Here are calculated band gap, minimum optical phonon frequency and volume per atom for 6 crystals that contain arsenic. The calculations were done with PBEsol+D3(BJ) in VASP.

| crystal | band gap (eV) | min. optical phonon at Γ (cm⁻¹) | volume per atom (Å³) |
|---|---|---|---|
| ZnCdAsCl (R3m) | 0.000 | −36.4 | 25.523 |
| ZnCdAsBr (R3m) | 0.000 | 23.9 | 26.926 |
| GaInSbAs (Pmm2) | 0.000 | 41.3 | 27.497 |
| AlGa2As3 (P3m1) | 0.913 | 55.4 | 22.125 |
| Al4As3P (Amm2) | 1.130 | 67.3 | 21.709 |
| Al4SbAs3 (P-43m) | 0.607 | 73.5 | 23.767 |

Of all entries, Al4SbAs3 has the highest minimum optical phonon frequency, at 73.5 cm⁻¹, and ZnCdAsCl has the lowest, at −36.4 cm⁻¹. I see a general tendency for a larger band gap to go with a higher minimum optical phonon frequency. One exception is AlGa2As3: its band gap is larger than that of Al4SbAs3 (0.913 eV against 0.607 eV), yet its minimum optical phonon frequency is lower (55.4 cm⁻¹ against 73.5 cm⁻¹). The 3 crystals that contain aluminium have a mean minimum optical phonon frequency of 65.4 cm⁻¹. The others average 9.6 cm⁻¹. Compared with measured band gaps, those from PBEsol+D3(BJ) are usually smaller. In the phonon table, a negative frequency stands for an imaginary one. Where one appears, the structure is not stable in this form.